Calculated mean nearest-neighbour distance and density of crystals that contain nitrogen

Calculations with PBEsol in VASP 6.6.1 give the mean nearest-neighbour distance and density for each of the 10 crystals that contain nitrogen in the table.

| crystal | structure | mean nearest-neighbour distance (Å) | density (g/cm³) |
|---|---|---|---|
| Ta2NbN3 | P3m1 | 1.97 | 10.72 |
| Sc6GaN7 | Immm | 2.21 | 4.73 |
| CdSiN2 | P3m1 | 1.83 | 5.79 |
| Hf3Ti2N5 | I4/mmm | 2.17 | 10.94 |
| NiSiN2 | P3m1 | 1.78 | 4.90 |
| Zr3Ti2N5 | C2/m | 2.16 | 6.70 |
| Ti2CN | Cmmm | 2.11 | 5.27 |
| In4AsP2N | P-42m | 2.36 | 5.46 |
| TiTaCN | Cm | 2.14 | 10.35 |
| AlIn3N4 | P3m1 | 2.05 | 6.24 |

With 2.36 Å, the mean nearest-neighbour distance of In4AsP2N is the largest in the table. The mean nearest-neighbour distance of NiSiN2, 1.78 Å, is the smallest. The mean nearest-neighbour distance does not rise or fall with the density in any consistent manner here.